**Calculated elastic constant C33 and elastic constant C44 of crystals of three elements**

For 11 crystals of three elements, the elastic constant C33 and elastic constant C44 were computed with PBEsol using Quantum ESPRESSO 7.5, and the results are collected in the following table.

| crystal | structure | C33 (GPa) | C44 (GPa) |
|---|---|---|---|
| K2MgI4 | I4/mmm | 28 | 3 |
| MgCdS2 | R3m | 93 | 15 |
| Cd3SnS4 | P4/mmm | 145 | 29 |
| ScBSe3 | R-3c | 70 | 31 |
| ZrVC2 | R3m | 281 | 35 |
| MgGeN2 | R3m | 300 | 52 |
| AlGa2As3 | I-4m2 | 109 | 53 |
| ScInN2 | I-42d | 177 | 69 |
| InB3P4 | P-4m2 | 258 | 92 |
| HfMoN | P3m1 | 446 | 103 |
| Hf3TiN4 | P4/mmm | 618 | 131 |

The elastic constants C44 range from 3 GPa for K2MgI4 to 131 GPa for Hf3TiN4. When the crystals are compared in pairs, the one with the higher elastic constant C33 usually also has the higher elastic constant C44. Compare ZrVC2 and AlGa2As3: the elastic constant C33 is higher for ZrVC2 (281 GPa against 109 GPa), whereas the elastic constant C44 of ZrVC2 is lower (35 GPa against 53 GPa). This does not follow the tendency. MgGeN2 and ScInN2 likewise depart from the tendency. The elastic constant C33 of MgGeN2 is higher (300 GPa versus 177 GPa), but its elastic constant C44 of 52 GPa is lower than the 69 GPa obtained for ScInN2. Averaged over the 4 crystals that contain nitrogen, the elastic constant C44 is 89 GPa. For the remaining crystals the mean is 37 GPa.